Calculations with LDA in the unnamed code supplied the formation energies shown for the 6 crystals of space group P3m1 in this table. Unlike the other columns, the mean atomic mass comes from the formula alone and not from the calculations.

```
crystal     mean atomic mass (u)  formation energy (eV/atom)
Nb4CN3                      53.2                       −1.16
HfTiNbN3                    60.2                       −1.87
WMo3N4                      66.0                       −0.76
CoNi2W2Si4                  72.9                       −0.12
CoPd2W2Si4                  83.5                        0.04
CoPt2W2Si4                 103.2                       −0.07
```

As a rule, though with exceptions, a crystal whose formation energy is higher also has a higher mean atomic mass. Not every pair follows it, however. For Nb4CN3 the formation energy is −1.16 eV/atom and for HfTiNbN3 it is −1.87 eV/atom, so Nb4CN3 has the higher formation energy, but its mean atomic mass of 53.2 u is lower than the 60.2 u found for HfTiNbN3. For CoNi2W2Si4 −0.12 eV/atom, CoPd2W2Si4 0.04 eV/atom, CoPt2W2Si4 −0.07 eV/atom, the formation energy does not move the same way at every step as the changing element descends its group. Taking only the 3 crystals that contain silicon, the formation energy averages −0.05 eV/atom, whereas the others average −1.26 eV/atom. No crystal here exceeds CoPd2W2Si4 in formation energy, and none falls below HfTiNbN3, whose value of −1.87 eV/atom compares with 0.04 eV/atom for CoPd2W2Si4.